**Table of density and mean nearest-neighbour distance for crystals that contain yttrium**

The table lists density and mean nearest-neighbour distance for 12 crystals that contain yttrium, all calculated at the PBEsol level with Quantum ESPRESSO.

```
crystal            density (g/cm³)  mean nearest-neighbour distance (Å)
CsYTe2 (R-3m)                  5.2                                 3.24
YPd3 (Cu3Au type)             10.1                                 2.87
KYF4 (R-3m)                    3.6                                 2.29
YSc3InN5 (R3m)                 5.6                                 2.27
Y2Sc5AlN8 (C222)               4.8                                 2.22
YSc2AlN4 (P2/m)                4.8                                 2.21
YSc4AlN6 (Cm)                  4.6                                 2.18
YSc2AlN4 (P4/mmm)              4.7                                 2.09
YSc2Ga3N6 (Cm)                 5.9                                 2.08
YZrB4 (Pmmm)                   5.7                                 2.08
YScAl2N4 (P4mm)                4.6                                 2.00
YNbO4 (C2/c)                   5.6                                 1.95
```

At 10.1 g/cm³, the density of YPd3 is the highest in the set, while KYF4 sits at the bottom with 3.6 g/cm³. The mean nearest-neighbour distance and the density do not follow each other in any clear way here.